This data set lists the elastic constant C33, Poisson's ratio and elastic constant C44 of 8 crystals of space group P3m1 that contain selenium, all calculated with PET-OMAD-S in UPET.

| crystal | C33 (GPa) | Poisson's ratio | C44 (GPa) |
|---|---|---|---|
| Cd8Te3SeS4 | 80.93 | 0.382 | 9.7 |
| Cd5HgSeS5 | 91.02 | 0.377 | 13.3 |
| Cd3HgTeSe3 | 78.13 | 0.369 | 11.6 |
| Bi8Se3S | 61.42 | 0.361 | 15.9 |
| ZnCd2TeSe2 | 83.84 | 0.349 | 14.1 |
| Zn3HgSe4 | 113.89 | 0.325 | 19.6 |
| Zn3CdSe4 | 113.30 | 0.323 | 19.9 |
| Zn4TeSe2S | 116.50 | 0.309 | 21.7 |

Crystals with a higher elastic constant C44 mostly have a lower Poisson's ratio, though not in every case. Compare Cd5HgSeS5 with Cd3HgTeSe3. Although Cd5HgSeS5 has the higher elastic constant C44 (13.3 GPa, against 11.6 GPa for Cd3HgTeSe3), its Poisson's ratio of 0.377 is higher than the 0.369 of Cd3HgTeSe3. If the table is split into the 4 crystals that contain zinc and the rest, the mean Poisson's ratio is 0.327 for the first group and 0.372 for the second. Cd8Te3SeS4 has the highest Poisson's ratio in this set, 0.382, while Zn4TeSe2S has the lowest, 0.309.